Band gap on the k-point mesh, volume per atom and net spin moment per atom of crystals that contain fluorine

Table entries give the band gap on the k-point mesh, volume per atom and net spin moment per atom for 6 crystals that contain fluorine. These values come from PBE+U calculations carried out in VASP. Gaps under 0.1 eV are given as zero. The mean atomic mass is determined by the formula and does not depend on the calculations.

```
crystal	structure	gap on the k-point mesh (eV)	volume per atom (Å³)	mean atomic mass (u)	net moment per atom (μB)
LiV2O2F3	Cc	1.6	11.4	24.7	0.5
NaLi5Mn3F18	C2	3.1	11.6	20.9	0.3
LaMnF7	P2_1	2.7	15.7	36.3	0.3
Na6CrCuF12	R-3	0.9	13.9	24.1	0.2
Na2VZnF7	Imma	2.5	13.5	26.8	0.2
VTlOF4	P2_1/c	3.0	17.7	49.6	0.0
```

Where the net spin moment per atom is larger, the volume per atom is mostly smaller. The tendency does not hold for LaMnF7 and Na2VZnF7. Of the two, LaMnF7 has the larger net spin moment per atom, at 0.3 μB compared with 0.2 μB. Its volume per atom, however, is larger: 15.7 Å³ compared with 13.5 Å³. The net spin moment per atom ranges from 0.0 μB for VTlOF4 to 0.5 μB for LiV2O2F3.